### Degree of spin polarisation near the Fermi level, density of states near the Fermi level and maximum atomic spin moment of crystals of space group R3m

The table lists the degree of spin polarisation near the Fermi level, density of states near the Fermi level and maximum atomic spin moment of 8 crystals of space group R3m, calculated with PBE in GPAW.

| crystal | degree of spin polarisation (%) | DOS within 0.2 eV of the Fermi level (states/eV per atom) | max. spin moment of an atom (μB) |
|---|---|---|---|
| Mn2NiAuPb2 | 3 | 0.48 | 3.854 |
| NbCrCN | 25 | 0.31 | 1.997 |
| ZrCrCN | 53 | 0.49 | 2.245 |
| Mn2NiAuAs2 | 59 | 0.25 | 3.934 |
| K2RuBr3Cl3 | 100 | 0.65 | 1.411 |
| Mn2SbAsO6 | 100 | 0.15 | 3.677 |
| Cs2MoBr3Cl3 | 100 | 0.75 | 1.625 |
| Na2MoBr3Cl3 | 100 | 0.61 | 1.632 |

Crystals with a larger maximum atomic spin moment mostly have a lower density of states near the Fermi level. Mn2NiAuPb2 runs against this tendency: its maximum atomic spin moment is larger than that of NbCrCN (3.854 μB against 1.997 μB), yet its density of states near the Fermi level is higher (0.48 states/eV per atom against 0.31 states/eV per atom). The lowest density of states near the Fermi level belongs to Mn2SbAsO6 (0.15 states/eV per atom), the highest density of states near the Fermi level to Cs2MoBr3Cl3 (0.75 states/eV per atom).